Here we summarize rSCAN calculations in VASP of the ionisation energy, electron affinity and minimum direct gap for 16 films with (11-20) faces. The crystal structures were relaxed beforehand with PBE.

```
crystal,crystal structure,film,ionisation energy (eV),electron affinity (eV),minimum direct gap (eV)
BeSe(11-20),wurtzite,14.6 Å,6.293,2.73,3.565
Mg5Se2S3(11-20),R3m,8.2 Å,6.647,3.12,3.534
ZnBeO2(11-20),P3m1,7.4 Å,6.317,3.39,2.929
Li2NbSbO6(11-20),R-3,10.4 Å,7.564,5.07,2.500
GaAlN2(11-20),R3m,6.3 Å,6.038,3.74,2.453
BaPbSeS(11-20),R3m,9.0 Å,4.326,2.12,2.429
AlP(11-20),wurtzite,7.8 Å,6.186,3.95,2.240
Al3Ga2As5(11-20),R3m,8.1 Å,5.523,4.14,1.778
MgZnO2(11-20),R-3m,9.1 Å,5.130,3.59,1.543
Mg2GeSe3(11-20),P-3m1,7.9 Å,5.118,3.62,1.494
AlGaPN(11-20),P3m1,5.3 Å,5.720,4.44,1.468
Ge2SnTe2Se(11-20),P3m1,8.5 Å,4.985,4.12,0.990
SiPbC2(11-20),P3m1,3.4 Å,5.019,4.27,0.924
In6BiSb3As2(11-20),–,"7 Å, As at the surface",4.960,4.43,0.620
SrMg2N2(11-20),P-3m1,5.5 Å,3.440,3.05,0.446
In2BiSb(11-20),–,"7 Å, Bi at the surface",4.612,4.24,0.423
```

The ionisation energy and the minimum direct gap tend to move in the same direction here, so crystals with a higher ionisation energy generally have a larger minimum direct gap. The trend does not hold for AlGaPN(11-20) and BaPbSeS(11-20). With 5.720 eV against 4.326 eV, AlGaPN(11-20) has the higher ionisation energy, and still its minimum direct gap, at 1.468 eV, is smaller than that of BaPbSeS(11-20), at 2.429 eV.

With almost equal ionisation energy (6.293 eV for BeSe(11-20), 6.186 eV for AlP(11-20)), these two still differ clearly in minimum direct gap: 3.565 eV against 2.240 eV. The ionisation energy is highest for Li2NbSbO6(11-20), with 7.564 eV, and lowest for SrMg2N2(11-20), with 3.440 eV.